Survey of elastic constant C33 and Young's modulus across crystals of space group I4/mmm

Listed below are the elastic constant C33 and Young's modulus of 11 crystals of space group I4/mmm, as obtained from calculations at the MACE-MPA-0 level with MACE.

```
crystal    C33 (GPa)  Young's modulus (GPa)
ScCu2PS2         159                   51.1
SrGa2Pd2          81                   57.6
Ca8Sb4H2O         95                   74.9
BaBe2P2          109                   94.7
Ca5S4O           129                   96.2
La2AsO2          117                   96.7
V4Pd5            177                  159.2
Al2Ru            322                  280.0
NiRh2            317                  290.2
VSi2             463                  292.2
Hf2VN3           429                  304.7
```

The highest Young's modulus in the table belongs to Hf2VN3, with 304.7 GPa. At the other end of the range lies ScCu2PS2, with 51.1 GPa. A positive relation between elastic constant C33 and Young's modulus is apparent. Crystals whose elastic constant C33 is higher generally have a higher Young's modulus, though not in every case.

ScCu2PS2 and BaBe2P2 go against this tendency. ScCu2PS2 has the higher elastic constant C33 of the two (159 GPa against 109 GPa). Yet its Young's modulus is lower: 51.1 GPa against 94.7 GPa. Of the crystals in the table, 3 contain vanadium. Their Young's modulus averages 252.0 GPa, against 130.2 GPa for the others.